In this example, Quantum ESPRESSO and PBEsol were used to calculate the minimum direct gap, ionisation energy and electron affinity for 21 films with (110) faces that contain arsenic, and the results are collected in the table below.

```
crystal         crystal structure                     film  minimum direct gap (eV)  ionisation energy (eV)  electron affinity (eV)
Cd2As2O7(110)                C2/m                   10.9 Å                    2.181                    7.27                    5.35
AlAs(110)                       –   8 Å, As at the surface                    1.544                    5.39                    4.35
Ga3AsP2(110)               Cmc2_1                   11.4 Å                    1.620                    5.23                    3.96
In2AsP(110)                 I-42d                    4.2 Å                    1.697                    5.23                    3.64
B3AsP2(110)                     –  10 Å, As at the surface                    1.549                    5.21                    4.82
LiAsSe2(110)                 C2/m                    5.4 Å                    0.408                    5.17                    4.76
Ga5As3P2(110)                   –   10 Å, P at the surface                    1.065                    5.13                    4.41
Al2SbAs(110)                    –   9 Å, As at the surface                    0.925                    5.05                    4.25
In5As3P2(110)                   –   11 Å, P at the surface                    0.645                    5.01                    4.37
Ga5As2P3(110)                   –  10 Å, As at the surface                    1.449                    5.01                    4.29
Ga2AsP(110)                     –   8 Å, As at the surface                    1.527                    5.00                    4.09
CdSnAs2(110)                I-42d                    6.5 Å                    0.564                    4.98                    4.73
In5As2P3(110)                   –  10 Å, As at the surface                    0.971                    4.94                    4.08
In3As2P(110)               C222_1                   17.1 Å                    0.813                    4.87                    4.06
InAs(110)                       –  11 Å, As at the surface                    0.623                    4.86                    4.24
GaB2As3(110)               Cmc2_1                   10.7 Å                    1.438                    4.85                    4.06
In2AsN(110)                     –    9 Å, N at the surface                    0.153                    4.84                    4.69
Al7Sb2As5(110)                  –  14 Å, Sb at the surface                    0.889                    4.74                    4.53
In2SbAs(110)                    –   9 Å, As at the surface                    0.631                    4.73                    4.10
In3SbAs2(110)                   –  13 Å, Sb at the surface                    0.300                    4.49                    4.19
Ga5Sb2As3(110)                  –  10 Å, Sb at the surface                    0.673                    4.45                    4.17
```

Among these crystals, Cd2As2O7(110) has the largest minimum direct gap (2.181 eV). The smallest value, 0.153 eV, is found for In2AsN(110). As a general pattern, the ionisation energy tends to be higher where the minimum direct gap is larger. Some crystals may not follow it. Exceptions do occur, such as GaB2As3(110) compared with LiAsSe2(110). With 1.438 eV against 0.408 eV, GaB2As3(110) has the larger minimum direct gap, but its ionisation energy (4.85 eV) is lower than that of LiAsSe2(110) (5.17 eV). Likewise, comparing Al7Sb2As5(110) and CdSnAs2(110) shows that the tendency does not always hold. The minimum direct gap is larger for Al7Sb2As5(110) (0.889 eV) than for CdSnAs2(110) (0.564 eV), but the ionisation energy is lower for Al7Sb2As5(110) (4.74 eV) than for CdSnAs2(110) (4.98 eV). Here is another way to group the data. Taking only the 8 crystals that contain indium, the mean minimum direct gap is 0.729 eV. All the others give 1.218 eV.